Calculations with MACE at the MACE-MPA-0 level have now been completed for 13 crystals that contain oxygen, and the table gives their Debye temperature and shear modulus. The mean atomic mass is not a calculated result but follows from the formula. Whether each of these crystals can actually be made is not shown by such calculations. Some of them exist only on paper.

| crystal | structure | mean atomic mass (u) | elastic Debye temperature (K) | shear modulus (GPa) |
|---|---|---|---|---|
| Li3Cu5O4 | C2 | 33.55 | 268.22 | 15 |
| ScAl2InO6 | R32 | 30.97 | 657.44 | 92 |
| RbHf2InO6 | P4/mmm | 65.33 | 415.24 | 69 |
| SrCaPt3O8 | R3m | 64.69 | 305.51 | 37 |
| SiGeO4 | I-4m2 | 27.45 | 737.92 | 106 |
| La5YO9 | R3 | 61.83 | 288.15 | 30 |
| ScGaO3 | C2/m | 32.54 | 565.67 | 68 |
| GaAg2BiO4 | P-3m1 | 69.80 | 234.69 | 23 |
| MgMoPb2O6 | Fm-3m | 63.06 | 378.71 | 58 |
| Cd2SnO4 | spinel | 58.22 | 309.58 | 34 |
| IrWO5 | Amm2 | 65.15 | 367.08 | 54 |
| Mg4Zn3O7 | R3m | 28.95 | 633.51 | 82 |
| HfMoO5 | Pmc2_1 | 50.63 | 220.26 | 14 |

Crystals with a higher shear modulus mostly have a higher Debye temperature as well, though not in every case. For RbHf2InO6 and ScGaO3, things go the other way: RbHf2InO6 leads in shear modulus with 69 GPa against 68 GPa, but its Debye temperature is lower, at 415.24 K compared with 565.67 K. Among these crystals, SiGeO4 has the highest shear modulus (106 GPa) and HfMoO5 the lowest (14 GPa).